### Effective hole mass, lattice parameter a and band gap, calculated for crystals of space group I-4

Below are 6 crystals of space group I-4 with their effective hole mass, lattice parameter a and band gap. All values were calculated with LDA using Quantum ESPRESSO.

```
crystal	hole mass (mₑ)	a (Å)	band gap (eV)
Ca2TiGeN4	1.9	5.34	2.816
AlCu2BSe4	0.4	5.32	1.477
ZnAlGaSe4	0.3	5.43	1.855
LiGa2AgTe4	0.3	6.20	1.086
Mg2SiGeAs4	0.2	5.89	1.062
AlInHgSe4	0.2	5.80	0.808
```

As a tendency, a larger band gap goes with a larger effective hole mass. For ZnAlGaSe4 and AlCu2BSe4 the order is different: ZnAlGaSe4 has the larger band gap (1.855 eV versus 1.477 eV), while its effective hole mass (0.3 mₑ) is smaller than that of AlCu2BSe4 (0.4 mₑ).